Listed below are 7 crystals of space group Cmmm with their density, formation energy and mean nearest-neighbour distance. All values were calculated with SevenNet-0 in SevenNet.

| crystal | density (g/cm³) | formation energy (eV/atom) | mean nearest-neighbour distance (Å) |
|---|---|---|---|
| In2CoAu | 9.82 | 0.0134 | 2.7418 |
| Fe2NiPt | 12.06 | -0.0885 | 2.5754 |
| Bi4TeSO4 | 9.05 | -0.9563 | 2.5458 |
| SnSiO4 | 5.70 | -2.0447 | 1.8582 |
| Li2AgF4 | 3.64 | -2.1002 | 1.9479 |
| Nb2O5 | 4.37 | -2.5523 | 1.9623 |
| Ba2SrHf3O9 | 7.89 | -3.4140 | 2.2571 |

The mean nearest-neighbour distance ranges from 1.8582 Å for SnSiO4 to 2.7418 Å for In2CoAu. The mean nearest-neighbour distance and the density broadly rise together: the crystals with a larger mean nearest-neighbour distance mostly have a higher density. This does not hold for In2CoAu and Fe2NiPt. The mean nearest-neighbour distance of In2CoAu is larger (2.7418 Å against 2.5754 Å), but its density is lower, at 9.82 g/cm³ against 12.06 g/cm³.